Each row holds one of 11 point defects in crystals that contain titanium. The columns give substitution energy and density of states near the Fermi level. The values come from calculations with PBEsol in Quantum ESPRESSO.

```
crystal    crystal structure                                                              defect  substitution energy (eV)  DOS within 0.4 eV of the Fermi level (states/eV per atom)
Zr2HfTiN2               Amm2                                           O-doped, cell of 24 atoms                     -1.41                                                       0.51
TiNbAl6                 Cmmm                                           V-doped, cell of 32 atoms                      0.63                                                       0.34
TiTaC2                  R-3m                                           V-doped, cell of 28 atoms                      0.67                                                       0.31
Ti8CN3                  Cmmm                                           S-doped, cell of 24 atoms                      2.09                                                       0.54
TiTaCN                   R3m                                          Se-doped, cell of 28 atoms                      3.19                                                       0.39
Ti6AuIr                 Pm-3                                          Li-doped, cell of 32 atoms                      3.14                                                       1.24
Ti2CrCN2               P-3m1                                           S-doped, cell of 24 atoms                      0.58                                                       0.41
TiTaNb2C2               P3m1                                          Hf-doped, cell of 24 atoms                      0.06                                                       0.64
TiSi                    Cmmm  V-doped, +1.2% biaxial strain in the (100) plane, cell of 32 atoms                      0.57                                                       0.61
Ti2Pd3Si2                R3m                                           W-doped, cell of 28 atoms                      2.99                                                       0.56
Ti2AlN              P6_3/mmc                                           B-doped, cell of 32 atoms                      3.21                                                       0.43
```

The substitution energy ranges from -1.41 eV for O-doped Zr2HfTiN2 to 3.21 eV for B-doped Ti2AlN. Sorting the table by the substitution energy does not bring the densities of states near the Fermi level into any clear order. No charged defects are considered. The energies assume atoms are exchanged with the pure elements.